On the minimum optical phonon frequency, density and maximum zone-centre phonon frequency without LO shift of crystals of space group Pm that contain germanium

The table below lists the minimum optical phonon frequency, density and maximum zone-centre phonon frequency without LO shift of 6 crystals of space group Pm that contain germanium, as calculated with PBEsol in VASP.

| crystal | min. optical phonon at Γ (cm⁻¹) | density (g/cm³) | max. phonon at Γ, no LO shift (cm⁻¹) |
|---|---|---|---|
| GeSn5N8 | -70.4 | 5.91 | 806.8 |
| GeSnTe2 | 40.1 | 6.45 | 122.8 |
| NiPt3Si3Ge | 54.0 | 11.46 | 390.8 |
| Ge2TeS | 57.2 | 5.27 | 242.6 |
| Si7Ge | 80.5 | 2.75 | 497.0 |
| Si3Ge2SnN8 | 83.5 | 4.59 | 989.1 |

A lower density was usually found in the crystals whose minimum optical phonon frequency was higher. Compared with GeSn5N8, NiPt3Si3Ge had a higher minimum optical phonon frequency, 54.0 cm⁻¹ against -70.4 cm⁻¹, and yet a higher density, 11.46 g/cm³ against 5.91 g/cm³, contrary to the tendency. The highest density in the table was that of NiPt3Si3Ge (11.46 g/cm³), and the lowest was that of Si7Ge (2.75 g/cm³).

Negative entries in the phonon table marked imaginary frequencies. Where one appeared, the structure was not stable in the form that had been computed.